Calculated minimum direct gap and mean nearest-neighbour distance of crystals that contain phosphorus

Calculated values of minimum direct gap and mean nearest-neighbour distance are reported here for 13 crystals that contain phosphorus. They were obtained with VASP 6.6.1 at the r2SCAN level. The mean atomic mass requires no calculation, being determined by the composition of each crystal.

```
crystal               minimum direct gap (eV)  mean atomic mass (u)  mean nearest-neighbour distance (Å)
Li6AsPO8 (P23)                            5.4                    17                                1.772
PNO (Cc)                                  6.3                    20                                1.567
LiMgP (half-Heusler)                      3.1                    21                                2.591
B3AsPN (P3m1)                             0.4                    25                                1.797
Li4CdP2 (R-3m)                            1.7                    29                                2.484
Al5GaP6 (Cm)                              2.3                    33                                2.367
Al4GaAsP4 (Cm)                            2.2                    38                                2.375
Al2GaIn2P5 (R3m)                          1.6                    51                                2.396
Al5SbAs5P (Cm)                            1.0                    55                                2.452
AlGa2In3P6 (Pm)                           1.6                    58                                2.408
AlIn3P4 (P-4m2)                           1.6                    62                                2.490
IrP2 (P2_1/c)                             1.7                    85                                2.254
In3As2P (I-4m2)                           0.4                    88                                2.606
```

There is a general tendency for the mean atomic mass to decrease as the minimum direct gap increases. A comparison of IrP2 and B3AsPN runs against this tendency. IrP2 has the larger minimum direct gap of the two (1.7 eV against 0.4 eV), while its mean atomic mass (85 u) is higher than that of B3AsPN (25 u).